This entry holds the minimum direct gaps of 9 crystals of 5 elements, as calculated with PBE in CP2K 2026.2. All structures had first been relaxed using PBEsol. The mean atomic mass needs no calculation, since it follows from the formula of each crystal.

```
crystal,minimum direct gap (eV),mean atomic mass (u)
LaScAlBiO6 (I-4),2.284,51.6
BaCaZrHfO6 (Pmmm),3.482,54.3
KLaHfSnO6 (F-43m),3.748,57.1
Mg2Zn2SiGeO8 (Imm2),2.490,29.1
CaZrTiPbO6 (Pmm2),3.012,48.2
Ba4ZrHfTi2O12 (I4/mmm),2.425,55.3
NaLiTiMoO6 (R3),2.447,27.0
BaSrZrTiO6 (I-4),2.490,46.0
Zr2HfSnS2O6 (Fmm2),2.044,53.3
```

Mean atomic mass and minimum direct gap do not appear to be connected in any clear way here.